**Results for point defects in crystals that contain aluminium: distance to the site's neighbours, density of states near the Fermi level and change in volume per atom**

This table gives calculated values, not measured ones: the distance to the site's neighbours, density of states near the Fermi level and change in volume per atom of 21 point defects in crystals that contain aluminium, obtained with PBEsol in VASP.

```
crystal      crystal structure                                                                defect  mean distance to neighbours (Å)  DOS within 0.4 eV of the Fermi level (states/eV per atom)  change in volume (%)
AlGa3As2N2                P3m1                                                              12.5% Te                           2.5720                                                      0.152                 2.622
AlFe3               Cu3Au type                                                              8.33% Pd                           2.6020                                                      0.745                 2.401
Ti5Al2C3                  R-3m                                                                25% Pb                           3.0400                                                      0.347                 2.374
Al3CoNiCu                 Amm2                                            Pt-doped, cell of 24 atoms                           2.5730                                                      0.417                 1.967
AlCo                 NiAs type                                                              5.56% In                           2.6447                                                      0.878                 1.740
AlCoCu            half-Heusler                                            Cd-doped, cell of 24 atoms                           2.4516                                                      1.148                 1.735
AlRu                 CsCl type                                                              6.25% Sc                           2.6543                                                      0.752                 1.380
Al2Ga4As3N3               P3m1                                            In-doped, cell of 36 atoms                           2.2917                                                      0.103                 1.270
AlNi                 CsCl type                                                              12.5% Cr                           2.4980                                                      0.446                 1.170
Al7Si                   P4/mmm                                            Hg-doped, cell of 64 atoms                           2.8856                                                      0.408                 0.890
Mn3AlN                   Pm-3m                                                               12.5% C                           1.8787                                                      0.771                 0.306
Cr2AlB2                   Cmmm                                            Zn-doped, cell of 25 atoms                           2.2609                                                      0.591                 0.145
NaAlSi                  P4/nmm  Ga-doped, +0.75% biaxial strain in the (001) plane, cell of 24 atoms                           2.5754                                                      0.165                 0.030
Al3Ni                     Pmmm                                            Ga-doped, cell of 32 atoms                           2.7564                                                      0.375                −0.023
Al2NiRu                 P4/mmm                                                              12.5% Fe                           2.6860                                                      0.464                −0.173
AlIr2Si2                 P-3m1                                                                25% Cu                           2.5342                                                      0.290                −0.423
Al6Cu2Ru                 P-3m1                                            Ni-doped, cell of 36 atoms                           2.4369                                                      0.392                −0.533
SrAl4                   I4/mmm                                                              12.5% Ge                           2.6398                                                      0.359                −0.838
Mg2Al5                  I4/mmm                                            Ag-doped, cell of 35 atoms                           2.9175                                                      0.370                −0.909
Al                      I4/mmm                                                              1.56% Ir                           2.7629                                                      0.380                −0.939
MgAl4                      P-1                                            Zn-doped, cell of 35 atoms                           2.8682                                                      0.389                −1.223
```

The density of states near the Fermi level ranges from 0.103 states/eV per atom for In-doped Al2Ga4As3N3 to 1.148 states/eV per atom for Cd-doped AlCoCu. In this table, the change in volume per atom and the density of states near the Fermi level show no clear relation.